Point defects in crystals that contain germanium compared by maximum shift of a host atom and defect formation energy

Each row of the table belongs to one of 9 point defects in crystals that contain germanium and shows its maximum shift of a host atom and defect formation energy, as SevenNet 0.13.0 calculates them with SevenNet-0+D3(BJ).

| crystal | crystal structure | defect | max. shift of a host atom (Å) | defect formation energy (eV) |
|---|---|---|---|---|
| La3AgGeS7 | P6_3 | La vacancy, cell of 23 atoms | 1.54 | 8.441 |
| Si3Ge3N8 | C2 | N vacancy (site 4 of 4), cell of 27 atoms | 0.28 | 3.962 |
| Mg2TiGeO6 | R3 | Mg-on-Ge antisite, cell of 40 atoms | 0.14 | 1.369 |
| K2GeF6 | P-3m1 | F interstitial, cell of 28 atoms | 0.63 | 0.799 |
| HfSi4GeN8 | I-4 | Li interstitial, cell of 29 atoms | 0.24 | 0.600 |
| GeSn3O8 | Pmmm | H interstitial, cell of 25 atoms | 0.32 | 0.088 |
| SiGeO4 | P2_1/c | Si-on-Ge antisite, cell of 36 atoms | 0.09 | -2.958 |
| Si3GeO8 | Cmmm | Si-on-Ge antisite, cell of 48 atoms | 0.08 | -3.085 |
| TiGeO4 | I4_1/a | Ti-on-Ge antisite, cell of 24 atoms | 0.13 | -4.088 |

The defect formation energy ranges from -4.088 eV for the Ti-on-Ge antisite in TiGeO4 to 8.441 eV for the La vacancy in La3AgGeS7. In most cases, a crystal with a larger maximum shift of a host atom also shows a higher defect formation energy. The tendency does not hold for the H interstitial in GeSn3O8 and the Mg-on-Ge antisite in Mg2TiGeO6. Although the H interstitial in GeSn3O8 has a larger maximum shift of a host atom (0.32 Å against 0.14 Å), its defect formation energy is lower than that of the Mg-on-Ge antisite in Mg2TiGeO6 (0.088 eV against 1.369 eV). The mean defect formation energy is -1.735 eV among the 5 crystals that contain oxygen, compared with 3.451 eV among the others.

All defects here carry no charge, and their energies assume that atoms are exchanged with the pure elements.